The table lists the minimum direct gap and electron affinity of 14 films that contain silicon. I calculated all values with HSEsol in VASP 6.6.1. Before these calculations, I relaxed the crystal structures with PBEsol.

| crystal | crystal structure | film | minimum direct gap (eV) | electron affinity (eV) |
|---|---|---|---|---|
| SiGeN2O(010) | Cm | 4.5 Å | 2.09 | 5.133 |
| SiGeO4(100) | P-42_1m | 6.5 Å | 4.90 | 5.009 |
| Si3GeC2(010) | Cc | 15.1 Å | 1.02 | 4.954 |
| MgSiAs2(110) | I-42d | 6.3 Å | 0.92 | 4.647 |
| SiS2(110) | I-42d | 11.7 Å | 3.46 | 4.077 |
| Si3PbC4(11-20) | P3m1 | 8.1 Å | 0.80 | 3.924 |
| SiO2(100) | rutile | 4.2 Å | 6.61 | 3.726 |
| TiSiC2(11-20) | P3m1 | 4.9 Å | 1.30 | 3.484 |
| Si3N4(0001) | P6_3/m | 7.3 Å | 3.23 | 3.459 |
| SiGeSn(100) | C2/m | 6.2 Å, H-capped | 1.74 | 3.425 |
| Si2Sn(100) | I4_1/amd | 4.1 Å, H-capped | 2.00 | 3.164 |
| TiSiN2O(010) | Cc | 5.8 Å | 3.21 | 2.888 |
| Si5Ge(100) | Imm2 | 3.9 Å, H-capped | 2.84 | 2.723 |
| SiC(11-20) | wurtzite | 10.8 Å, H-capped | 3.64 | 2.052 |

In this set, SiO2(100) has the largest minimum direct gap and Si3PbC4(11-20) the smallest minimum direct gap, with values of 6.61 eV and 0.80 eV. There is no clear trend linking the electron affinity to the minimum direct gap in these results. For SiGeO4(100) the minimum direct gap is 4.90 eV and for Si3GeC2(010) it is 1.02 eV, a clear difference, even though their electron affinity values, 5.009 eV and 4.954 eV, are nearly the same. Crystals that contain oxygen (4 of them) average 4.20 eV in minimum direct gap, while the others average 2.10 eV.